## Computed density and mean nearest-neighbour distance of crystals of space group P-3m1 that contain phosphorus

Below are density and mean nearest-neighbour distance of 7 crystals of space group P-3m1 that contain phosphorus. They come from PET-OMAD-S calculations run in UPET 0.3.1. Unlike the other columns, the mean atomic mass follows from the formula and was not calculated.

```
crystal    density (g/cm³)  mean nearest-neighbour distance (Å)  mean atomic mass (u)
In3AsP2              6.319                                2.739                 80.22
HfCu2P2              8.215                                2.351                 73.51
Ga3AsP2              5.563                                2.543                 57.67
Ba3P2S8              3.765                                2.286                 56.19
SrMgCu2P2            4.823                                2.512                 50.16
Al3AsP2              3.636                                2.523                 36.30
MgBe2P2              2.457                                2.288                 20.86
```

Where the mean atomic mass is higher, the density is usually higher too. In3AsP2 and HfCu2P2 go against the tendency. The mean atomic mass is higher for In3AsP2, at 80.22 u against 73.51 u. Its density is still lower, at 6.319 g/cm³ against 8.215 g/cm³. In3AsP2 is less dense than HfCu2P2, although its atoms are heavier. Its atoms take up more room, with 21.08 Å³ per atom against 14.86 Å³. Density is mean atomic mass over volume per atom, so the larger volume accounts for the difference. The highest density belongs to HfCu2P2. The lowest belongs to MgBe2P2.